**Computed band gaps for crystals that contain scandium**

Using FLEUR MaX-R8.1 at the PBEsol level, I obtained the band gaps for 8 crystals that contain scandium, as tabulated below. The mean atomic mass is taken from the formula of each crystal and does not come from the computations.

```
crystal	band gap (eV)	mean atomic mass (u)
LuYScAlO6 (R3)	4.39	43.18
Cs2ScInBr6 (Fm-3m)	2.06	90.50
Sc3InN4 (Pmmm)	0.64	38.21
ScAlN2 (P-3m1)	0.23	24.99
ScRuP (P-62m)	0.00	59.00
Sc4GaInBi2N8 (Cmmm)	0.00	55.90
LiScAl6 (Fm-3m)	0.00	26.72
Sc2Si (P6_3/mmc)	0.00	39.33
```

In these data, knowing the band gap of a crystal says little about its mean atomic mass.